## Calculated Fermi velocity and density of states near the Fermi level of crystals of space group R-3m

Using VASP at the BLYP level, we obtained the Fermi velocity and density of states near the Fermi level of 8 crystals of space group R-3m, as listed below. Each structure had been relaxed with PBEsol before the present calculations. Only the mean atomic mass is derived from the formula, not from the calculations.

```
crystal	mean atomic mass (u)	mean Fermi velocity (×10⁵ m/s)	DOS within 0.2 eV of the Fermi level (states/eV per atom)
AlW3	144.6	4.627	0.682
Nb3Al	76.4	4.540	0.812
AlMo3	78.7	4.340	0.838
VPbO2	72.5	2.059	0.993
VSnO2	50.4	2.048	0.966
AlRe3	146.4	4.649	0.754
Ta3Al	142.5	4.496	0.827
GaInTe2	109.9	8.955	0.430
```

Of all entries, GaInTe2 has the highest Fermi velocity (8.955 ×10⁵ m/s) and VSnO2 the lowest (2.048 ×10⁵ m/s). Crystals with a higher Fermi velocity tend to have a lower density of states near the Fermi level. One departure from this trend involves VPbO2 and VSnO2: although the Fermi velocity of VPbO2 is higher (2.059 ×10⁵ m/s versus 2.048 ×10⁵ m/s), its density of states near the Fermi level, 0.993 states/eV per atom, is higher than that of VSnO2, 0.966 states/eV per atom.